Table of density, transverse speed of sound, elastic constant C11 and maximum zone-centre phonon frequency without LO shift for crystals of space group P-6m2

For 9 crystals of space group P-6m2, the density, transverse speed of sound, elastic constant C11 and maximum zone-centre phonon frequency without LO shift were calculated with SevenNet-l3i5+D3(BJ) using SevenNet 0.13.0, and the results are collected below.

| crystal | density (g/cm³) | transverse speed of sound (km/s) | C11 (GPa) | max. phonon at Γ, no LO shift (cm⁻¹) |
|---|---|---|---|---|
| Be2InN2Cl | 4.997 | 3.9 | 347 | 726 |
| YBe2N2Cl | 4.067 | 3.6 | 202 | 732 |
| AlGaIn2O6 | 6.138 | 3.6 | 267 | 692 |
| Ga2InCuO4 | 6.605 | 2.8 | 203 | 705 |
| KCdCClO3 | 3.528 | 2.2 | 89 | 1381 |
| Sc2AlInO6 | 4.608 | 3.8 | 270 | 764 |
| YSc2AlO6 | 4.054 | 3.6 | 250 | 801 |
| ScBe2N2Cl | 3.458 | 4.8 | 287 | 781 |
| KCdHCO3 | 3.695 | 2.0 | 81 | 1429 |

Values of elastic constant C11 range from 81 GPa for KCdHCO3 to 347 GPa for Be2InN2Cl. Crystals with a higher elastic constant C11 tend to have a higher transverse speed of sound as well. Exceptions exist. One is Be2InN2Cl, whose elastic constant C11 of 347 GPa is higher than the 287 GPa of ScBe2N2Cl, while its transverse speed of sound of 3.9 km/s is lower than the 4.8 km/s of ScBe2N2Cl. Whether each of these crystals can actually be made is not settled by such calculations, and some are known only in theory.